## Crystals that contain phosphorus: formation energy, volume per atom and estimated Vickers hardness

11 crystals that contain phosphorus. Columns: formation energy, volume per atom and estimated Vickers hardness. Values calculated with MACE-MPA-0, run in MACE 0.3.16.

\begin{tabular}{lrrrr}
\hline
crystal & structure & formation energy (eV/atom) & volume per atom (Å³) & estimated Vickers hardness (GPa) \\
\hline
B4SbAsP2 & Pmm2 & -0.03 & 13.8 & 10.0 \\
B3SbAsP & P3m1 & 0.11 & 14.7 & 9.6 \\
Al3In3AsP5 & Pmm2 & -0.41 & 23.9 & 5.5 \\
Al5As4P & Cm & -0.51 & 22.8 & 5.5 \\
GaB3Sb3P & R3m & 0.22 & 18.7 & 5.4 \\
Ga6Sb2AsP3 & Pm & -0.29 & 24.0 & 5.0 \\
Ga4SbAs2P & Pmm2 & -0.30 & 24.3 & 4.9 \\
AlIn5P6 & P-4m2 & -0.29 & 25.6 & 4.7 \\
AlIn2As2P & Cm & -0.33 & 26.3 & 4.1 \\
In2PN & P-4m2 & 0.03 & 20.5 & 4.0 \\
In4SbAs2P & I-4 & -0.20 & 30.3 & 3.0 \\
\hline
\end{tabular}

Range of estimated Vickers hardness: from 3.0 GPa for In4SbAs2P to 10.0 GPa for B4SbAsP2. Crystals with a larger volume per atom mostly have a lower estimated Vickers hardness. Exception: Ga6Sb2AsP3 has the larger volume per atom (24.0 Å³ vs 20.5 Å³ for In2PN), but its estimated Vickers hardness is higher (5.0 GPa vs 4.0 GPa). 3 crystals contain boron. Their mean estimated Vickers hardness is 8.3 GPa, against 4.6 GPa for the rest.